Computed volume per atom and density for crystals with the fcc structure

This brief records the volume per atom and density calculated for 13 crystals with the fcc structure. All values came from PBE calculations run in GPAW.

```
crystal  volume per atom (Å³)  density (g/cm³)
Sr                       54.7              2.7
W                        16.4             18.6
Sb                       27.4              7.4
Ag                       17.8             10.0
Cr                       11.9              7.3
La                       36.8              6.3
Bi                       31.8             10.9
K                        73.4              0.9
Sc                       24.6              3.0
Ir                       14.4             22.1
Mo                       16.0             10.0
Re                       15.0             20.7
Ca                       42.2              1.6
```

In general, the density was lower where the volume per atom was larger. W (volume per atom 16.4 Å³, density 18.6 g/cm³) and Cr (volume per atom 11.9 Å³, density 7.3 g/cm³) did not fit: the crystal with the larger volume per atom had the higher density. W came out denser than Cr while occupying more volume per atom. Its atoms weighed 184 u on average against 52 u for Cr, and with density given by mean atomic mass over volume per atom, that accounted for the result. A further departure was recorded for Bi relative to Sc. Its volume per atom was larger (31.8 Å³ against 24.6 Å³), and its density was nevertheless higher (10.9 g/cm³ against 3.0 g/cm³). Despite a larger volume per atom, Bi exceeded Sc in density. The heavier average atom of Bi, 209 u against 45 u, explained this, as density is the mean atomic mass over the volume per atom. K had the largest volume per atom, at 73.4 Å³, and Cr the smallest, at 11.9 Å³.